This table gives the effective hole mass, effective electron mass and minimum direct gap of 13 crystals that contain tin. The values come from LAK calculations run in VASP. Atomic positions and cells were relaxed beforehand with PBEsol.

| crystal | structure | hole mass (mₑ) | electron mass (mₑ) | minimum direct gap (eV) |
|---|---|---|---|---|
| Mg2GeSnO6 | R3 | 1.924 | 0.3 | 4.37 |
| SiGeSn2O8 | Cmmm | 1.440 | 0.3 | 2.47 |
| K2SnPbO3 | C2 | 0.264 | 0.5 | 1.53 |
| Si5Sn | I-4m2 | 0.207 | 0.3 | 0.78 |
| Sn2Se3S | C2 | 0.528 | 0.3 | 1.95 |
| Ge3SnO8 | Immm | 1.366 | 0.2 | 2.23 |
| CaMoSnO6 | P312 | 3.847 | 0.9 | 2.71 |
| HfSnO4 | Pmmm | 1.690 | 0.3 | 3.00 |
| ZrGe2SnO6 | Amm2 | 1.152 | 0.4 | 2.04 |
| Sr2ZrSnO6 | P4/m | 1.176 | 0.5 | 4.96 |
| TiSnPb2O6 | Fm-3m | 0.590 | 0.3 | 3.35 |
| ZrNiSn | half-Heusler | 0.575 | 0.6 | 1.28 |
| Mg2HfSnO6 | R3 | 1.931 | 0.4 | 4.51 |

As a rule, a larger minimum direct gap comes with a larger effective hole mass. The trend is clear but not strict. Against the trend, the effective hole mass of Sr2ZrSnO6 is smaller than that of CaMoSnO6, at 1.176 mₑ against 3.847 mₑ. This holds although the minimum direct gap of Sr2ZrSnO6 is larger, at 4.96 eV against 2.71 eV. The minimum direct gap ranges from 0.78 eV for Si5Sn to 4.96 eV for Sr2ZrSnO6.